Table of work function and mean nearest-neighbour distance for films that contain silicon

Listed are 19 films that contain silicon and their work function and mean nearest-neighbour distance. The calculations used PBE and were carried out in the unnamed plane-wave code.

| crystal | crystal structure | film | work function (eV) | mean nearest-neighbour distance (Å) |
|---|---|---|---|---|
| Co2NiSi6(10-10) | P-3m1 | 9.9 Å | 4.943 | 2.2939 |
| Ti2AlPt2Si3(010) | – | 9 Å, Al at the surface | 4.513 | 2.4469 |
| ZrHf2TiSi4(100) | – | 11 Å, Ti at the surface | 3.970 | 2.5980 |
| SiGe2Pb(100) | Pmn2_1 | 10.5 Å | 4.531 | 2.5099 |
| Ti5Al2Si3(010) | – | 9 Å, Al at the surface | 4.207 | 2.5093 |
| NiPtSiGe(010) | – | 12 Å, Pt at the surface | 4.688 | 2.3715 |
| CoNi2AuSi4(110) | – | 9 Å, Au at the surface | 4.765 | 2.3253 |
| TaCo3Ir3Si3Ge2(100) | – | 14 Å, Ta at the surface | 4.066 | 2.3933 |
| Ti2Si3Ge(100) | C2 | 8.5 Å | 4.198 | 2.5551 |
| WSi2(0001) | P6_422 | 8.9 Å | 4.269 | 2.4973 |
| ZrHfSi2(100) | P2_1/m | 10.6 Å | 3.597 | 2.6182 |
| CoIrSiGe(001) | P2_1 | 9.6 Å | 4.471 | 2.3378 |
| Ta3Nb3Si2C4(10-10) | – | 8 Å, Si at the surface | 4.947 | 2.2799 |
| Ti2Pt2Si3Ge(010) | – | 9 Å, Ge at the surface | 4.550 | 2.4358 |
| TaWSi2Ge2(100) | C2/m | 16.4 Å | 4.261 | 2.6542 |
| Ru2SiGe(100) | P2_1 | 9.6 Å | 4.582 | 2.4496 |
| RuSi(001) | P2_13 | 7.1 Å | 4.684 | 2.4250 |
| NiPdSi2(001) | P2_1/m | 17.8 Å | 4.609 | 2.3360 |
| CoNi2Si6(100) | Immm | 5.7 Å | 4.876 | 2.3169 |

Crystals with a larger work function tend to have a smaller mean nearest-neighbour distance. Not every crystal fits. SiGe2Pb(100) has the larger work function (4.531 eV, against 4.066 eV for TaCo3Ir3Si3Ge2(100)) but the larger mean nearest-neighbour distance (2.5099 Å, against 2.3933 Å).